## The effective hole mass and mean nearest-neighbour distance of crystals of space group Cm

The table below lists the effective hole mass and mean nearest-neighbour distance of 17 crystals of space group Cm. All values were calculated with r2SCAN in the unnamed code.

```
crystal       hole mass (mₑ)  mean nearest-neighbour distance (Å)
AlGaInSb3              0.101                                 2.69
Mg2Cd2Te3S             0.391                                 2.66
ZnCd2HgSe4             0.222                                 2.56
GaSb4As5               0.404                                 2.53
Mg2CdHg3S6             0.308                                 2.50
MgZn3Se4               0.399                                 2.47
Al6As5P                0.282                                 2.42
Al3Ga5As4P4            0.220                                 2.39
AlGaIn2S6              1.182                                 2.39
MgZn4HgSe2S4           0.486                                 2.39
Al3Ga2InP6             0.373                                 2.38
Ga5InP6                0.222                                 2.37
Al5GaAs3P2N            0.307                                 2.23
Y7AlN8                 0.488                                 2.16
Y2ScAlN4               0.648                                 2.14
Al2B4Sb2AsP3           0.271                                 2.13
GaIn3N4                0.129                                 2.05
```

In this table, the mean nearest-neighbour distance and the effective hole mass are not related in any clear way. Of all the crystals in the table, AlGaInSb3 has the largest mean nearest-neighbour distance, 2.69 Å, and GaIn3N4 has the smallest, 2.05 Å. The mean nearest-neighbour distance is almost equal for AlGaIn2S6 (2.39 Å) and Al3Ga2InP6 (2.38 Å). Their effective hole mass, however, differs clearly, with 1.182 mₑ for AlGaIn2S6 and 0.373 mₑ for Al3Ga2InP6.